## Band gap and surface energy of films with (11-20) faces that contain antimony from calculation

We calculated the band gap and surface energy of 11 films with (11-20) faces that contain antimony with LDA in SIESTA, and the table collects the results.

```json
[
  {"crystal": "VGe2Sb(11-20)", "crystal structure": "R3m", "film": "3.6 Å", "band gap (eV)": 0.288, "surface energy (J/m²)": 0.923},
  {"crystal": "ZnSiSb2(11-20)", "crystal structure": "P3m1", "film": "6.5 Å", "band gap (eV)": 0.000, "surface energy (J/m²)": 0.457},
  {"crystal": "GaInBiSb(11-20)", "crystal structure": "R3m", "film": "4.5 Å", "band gap (eV)": 0.941, "surface energy (J/m²)": 0.426},
  {"crystal": "CaZn2Sb2(11-20)", "crystal structure": "P-3m1", "film": "4.4 Å", "band gap (eV)": 1.456, "surface energy (J/m²)": 0.650},
  {"crystal": "ZnSnSb2(11-20)", "crystal structure": "R3m", "film": "4.4 Å", "band gap (eV)": 0.504, "surface energy (J/m²)": 0.541},
  {"crystal": "GaInSb2(11-20)", "crystal structure": "P3m1", "film": "4.4 Å", "band gap (eV)": 1.276, "surface energy (J/m²)": 0.474},
  {"crystal": "InSb(11-20)", "crystal structure": "wurtzite", "film": "6.9 Å", "band gap (eV)": 0.670, "surface energy (J/m²)": 0.507},
  {"crystal": "GaInSbAs(11-20)", "crystal structure": "R3m", "film": "8.5 Å", "band gap (eV)": 0.829, "surface energy (J/m²)": 0.483},
  {"crystal": "GeSnSb2(11-20)", "crystal structure": "R3m", "film": "7.3 Å", "band gap (eV)": 0.000, "surface energy (J/m²)": 0.428},
  {"crystal": "In2SbP(11-20)", "crystal structure": "P3m1", "film": "6.5 Å", "band gap (eV)": 0.599, "surface energy (J/m²)": 0.554},
  {"crystal": "AlInSbN(11-20)", "crystal structure": "R3m", "film": "5.8 Å", "band gap (eV)": 0.000, "surface energy (J/m²)": 0.648}
]
```

The surface energy hardly separates CaZn2Sb2(11-20) from AlInSbN(11-20) (0.650 J/m² and 0.648 J/m²), while the band gap does: 1.456 eV for CaZn2Sb2(11-20), 0.000 eV for AlInSbN(11-20). In this table, the surface energy and the band gap show no clear relation. Averaged over the 3 crystals that contain gallium, the band gap is 1.015 eV. For the remaining crystals the mean is 0.440 eV.